For each of 7 point defects in crystals that contain ruthenium, the table shows the outward shift of the neighbours, defect formation energy and maximum shift of a host atom. These are calculated values (MACE-MPA-0, MACE).

```
crystal	crystal structure	defect	mean outward shift of neighbours (Å)	defect formation energy (eV)	max. shift of a host atom (Å)
Al2RhRu	P4/mmm	Ru vacancy, cell of 31 atoms	-0.008	1.81	0.017
FeRu2Sn	Heusler	Fe-on-Ru antisite, cell of 32 atoms	-0.032	0.22	0.055
TaNbRu6	P4/mmm	Ru vacancy (next to 4 Nb and 8 Ru), cell of 31 atoms	-0.022	2.29	0.052
RuAs2	Pnnm	Ru vacancy, cell of 23 atoms	-0.088	2.60	0.183
PtRu3	Imm2	Ru vacancy (next to 3 Pt and 9 Ru), cell of 35 atoms	-0.008	1.89	0.070
TiNbRu2	P4/mmm	Ti vacancy, cell of 31 atoms	0.052	2.48	0.108
ZrRuP	P-62m	Ru-on-P antisite (next to 6 Ru and 3 Zr), cell of 27 atoms	0.076	2.73	0.233
```

Crystals with a larger maximum shift of a host atom tend to have a higher defect formation energy as well. The Fe-on-Ru antisite in FeRu2Sn and the Ru vacancy in Al2RhRu run the other way. The maximum shift of a host atom of the Fe-on-Ru antisite in FeRu2Sn, at 0.055 Å, is larger than the 0.017 Å of the Ru vacancy in Al2RhRu, yet the defect formation energy of the Fe-on-Ru antisite in FeRu2Sn is lower, at 0.22 eV against 1.81 eV. Of all entries, the Ru-on-P antisite in ZrRuP has the highest defect formation energy (2.73 eV) and the Fe-on-Ru antisite in FeRu2Sn the lowest defect formation energy (0.22 eV). We consider neutral defects only. Atoms removed or added are exchanged with the pure elements.